Listed here are distance to the site's neighbours, gap between filled and empty levels and change in volume per atom for 7 zirconium-doped crystals that contain selenium. They were obtained from calculations with VASP 6.6.1 at the PBE+D3(BJ) level.

```
crystal	crystal structure	defect	mean distance to neighbours (Å)	gap between filled and empty levels (eV)	change in volume (%)
HfSnSe2S2	P3m1	Zr-doped, cell of 24 atoms	2.646	0.140	0.2
HfSeS	P3m1	Zr-doped, cell of 27 atoms	2.621	0.519	0.1
HfSnSeS3	P3m1	Zr-doped, cell of 24 atoms	2.622	0.410	0.1
Hf3SeS5	P3m1	Zr-doped, cell of 36 atoms	2.559	0.423	0.1
HfSe2	CdI2 type	Zr-doped, −1.5% biaxial strain in the (0001) plane, cell of 27 atoms	2.673	0.030	0.0
TiSnSeS3	P3m1	Zr-doped, cell of 24 atoms	2.555	0.000	0.0
Bi2Sb2Te3Se3	R3m	Zr-doped, cell of 30 atoms	2.744	0.000	-0.8
```

A larger gap between filled and empty levels mostly goes with a larger change in volume per atom in this set. Zr-doped HfSeS and Zr-doped HfSnSe2S2 do not follow this tendency. Zr-doped HfSeS has the larger gap between filled and empty levels (0.519 eV against 0.140 eV), but its change in volume per atom (0.1 %) is smaller than that of Zr-doped HfSnSe2S2 (0.2 %).